For 10 films with (11-20) faces, the ionisation energy, band gap and mean nearest-neighbour distance were calculated with PBEsol using GPAW and are given below.

```
crystal,crystal structure,film,ionisation energy (eV),band gap (eV),mean nearest-neighbour distance (Å)
Mg3Zn5Ge2O10(11-20),–,"8 Å, Ge at the surface",5.7,2.2,1.9783
Zn2HgTe2Se(11-20),P3m1,4.3 Å,5.4,1.9,2.5113
AlInAsP(11-20),P3m1,8.1 Å,5.4,1.4,2.4245
BeGeAs2(11-20),P3m1,7.6 Å,5.2,0.7,2.2621
AlGa2As2P(11-20),P3m1,10.0 Å,5.2,0.8,2.4001
Ga3SbAs2(11-20),P3m1,4.1 Å,5.1,1.3,2.4512
SiSnC2(11-20),R3m,6.6 Å,5.0,0.4,1.9020
Sn2PbS3(11-20),P-3m1,4.1 Å,4.8,1.4,2.6255
Tl3AsSe3(11-20),R3m,14.6 Å,4.6,0.8,2.6761
SrAl2Si2(11-20),–,"8 Å, Sr at the surface",3.7,0.4,2.6005
```

In most cases, the ionisation energy is higher where the band gap is larger. Sn2PbS3(11-20) departs from this trend: its band gap of 1.4 eV exceeds the 0.7 eV of BeGeAs2(11-20), yet its ionisation energy of 4.8 eV is lower than the 5.2 eV of BeGeAs2(11-20). A further exception is Tl3AsSe3(11-20): its band gap is larger than that of SiSnC2(11-20) (0.8 eV against 0.4 eV), yet its ionisation energy is lower (4.6 eV against 5.0 eV).